Computed mean nearest-neighbour distance and surface energy for films with (0001) faces that contain silver

The table lists the mean nearest-neighbour distance and surface energy of 7 films with (0001) faces that contain silver, calculated with EAM in LAMMPS.

```
crystal,crystal structure,film,mean nearest-neighbour distance (Å),surface energy (J/m²)
AgAu2(0001),CdI2 type,21.1 Å,2.8443,1.12
Ag2Au7(0001),P-31m,14.2 Å,2.8183,1.04
Ag3Au(0001),P6_3/mmc,7.2 Å,2.8302,0.94
Ag(0001),hcp,11.7 Å,2.8543,0.85
AlAg(0001),R-3m,9.0 Å,2.8495,0.81
Ag3Au2(0001),R-3m,11.8 Å,2.8508,0.78
Ag2Au(0001),CdI2 type,21.7 Å,2.8587,0.78
```

With 2.8587 Å, Ag2Au(0001) shows the largest mean nearest-neighbour distance. Ag2Au7(0001) shows the smallest, with 2.8183 Å. In most cases, the mean nearest-neighbour distance is smaller where the surface energy is higher. The trend does not hold for AgAu2(0001) and Ag2Au7(0001). Although the surface energy of AgAu2(0001) is higher (1.12 J/m² versus 1.04 J/m²), its mean nearest-neighbour distance, 2.8443 Å, is larger than that of Ag2Au7(0001), 2.8183 Å.